Computed volume per atom, formation energy, elastic constant C33 and minimum optical phonon frequency of crystals of space group P-6m2

For 11 crystals of space group P-6m2, volume per atom, formation energy, elastic constant C33 and minimum optical phonon frequency were calculated with PET-OMat-S in UPET. The table sums up what came out.

```
crystal,volume per atom (Å³),formation energy (eV/atom),C33 (GPa),min. optical phonon at Γ (cm⁻¹)
TiNb2CN2,10.9,-0.96,687.7,144.86
TaCo6W,11.8,-0.18,446.3,98.86
Pd2Pt2SiGe,15.0,-0.36,191.0,-108.60
NaScNi4Si2,15.3,-0.43,66.4,71.47
Ag2AuPd,17.2,-0.06,181.5,36.34
Ti7Nb2,17.5,0.04,231.4,-88.95
CaLiAs,21.7,-0.91,91.6,93.72
Sr2AgAuP2,23.7,-0.84,79.1,61.58
SrPbP,29.8,-0.42,64.0,74.35
Ca3Te2Se,31.0,-1.69,85.2,55.35
Ba3BiP,50.3,-0.77,44.7,14.47
```

In most cases a larger volume per atom goes along with a lower elastic constant C33. The trend breaks for CaLiAs and NaScNi4Si2. With 21.7 Å³ against 15.3 Å³, the volume per atom of CaLiAs is larger, while its elastic constant C33 of 91.6 GPa is higher than the 66.4 GPa of NaScNi4Si2. If we split the table, the 3 crystals that contain phosphorus come to 62.6 GPa on average for elastic constant C33, and the remaining ones to 247.6 GPa. The highest elastic constant C33 in the table belongs to TiNb2CN2, at 687.7 GPa, and the lowest to Ba3BiP, at 44.7 GPa. If a frequency in the table is negative, it is really an imaginary frequency, and the structure it belongs to is not stable in this form.